Computed elastic constant C44, mean nearest-neighbour distance and density of states near the Fermi level for a set of crystals of two elements

The table holds elastic constant C44, mean nearest-neighbour distance and density of states near the Fermi level for 11 crystals of two elements. The values come from revPBE calculations run in SIESTA.

\begin{tabular}{lrrr}
\hline
crystal & C44 (GPa) & mean nearest-neighbour distance (Å) & DOS within 0.2 eV of the Fermi level (states/eV per atom) \\
\hline
TaNb (CsCl type) & 46.9 & 2.884 & 1.516 \\
InPt3 (Cu3Au type) & 82.7 & 2.884 & 0.821 \\
TiN (rock salt) & 161.9 & 2.137 & 0.435 \\
HgS (rock salt) & 21.4 & 2.778 & 0.398 \\
CdPd (WC type) & 42.3 & 2.857 & 0.393 \\
NbC (rock salt) & 164.1 & 2.250 & 0.378 \\
Li3Au (Fm-3m) & 27.7 & 2.740 & 0.334 \\
CdAu (WC type) & 36.7 & 2.965 & 0.321 \\
CdAg (WC type) & 26.5 & 3.009 & 0.320 \\
ZnCu (CsCl type) & 121.8 & 2.571 & 0.249 \\
HfC (rock salt) & 174.2 & 2.337 & 0.139 \\
\hline
\end{tabular}

On the whole, as mean nearest-neighbour distance rises, elastic constant C44 falls, with some departures. InPt3 goes against this: its mean nearest-neighbour distance is larger than that of Li3Au (2.884 Å against 2.740 Å), yet its elastic constant C44 is higher (82.7 GPa against 27.7 GPa). The trend fails for CdAu and HgS as well: although CdAu has the larger mean nearest-neighbour distance of the two (2.965 Å, compared with 2.778 Å for HgS), its elastic constant C44 of 36.7 GPa is higher than the 21.4 GPa of HgS. Averaged over the 3 crystals that contain cadmium, the elastic constant C44 is 35.2 GPa. For the remaining crystals it is 100.1 GPa.